Table of formation energy and mean nearest-neighbour distance for crystals that contain cobalt

The formation energy and mean nearest-neighbour distance given here for 14 crystals that contain cobalt come from PBE calculations in GPAW 26.7.0.

| crystal | formation energy (eV/atom) | mean nearest-neighbour distance (Å) |
|---|---|---|
| CoNi2TeO6 (R3) | -0.7978 | 2.01 |
| Al4CoNi3 (R3) | -0.5700 | 2.41 |
| ZnCo2S4 (spinel) | -0.5289 | 2.28 |
| AlCo2Si2 (P-3m1) | -0.5182 | 2.30 |
| CoNi2PtSi8 (P4mm) | -0.4005 | 2.36 |
| Al7Co4Pt (Pmmm) | -0.3980 | 2.44 |
| Al3CoCu (P3m1) | -0.3955 | 2.44 |
| Co3W3Si2Ge (P-62m) | -0.1891 | 2.39 |
| CoNiGe4 (P4/nmm) | -0.1646 | 2.46 |
| Al3In3Co2Cu2 (Pm) | -0.1510 | 2.51 |
| Al6CoAg (P-6m2) | -0.0457 | 2.50 |
| AlCoCu (P3m1) | -0.0255 | 2.51 |
| CoAgAs4 (P2_1/c) | -0.0224 | 2.40 |
| CoNi3W8 (Pm-3m) | 0.7677 | 2.49 |

Crystals with a higher formation energy mostly have a larger mean nearest-neighbour distance. CoAgAs4 is an exception: its formation energy is higher than that of CoNiGe4 (-0.0224 eV/atom against -0.1646 eV/atom), yet its mean nearest-neighbour distance is smaller (2.40 Å against 2.46 Å).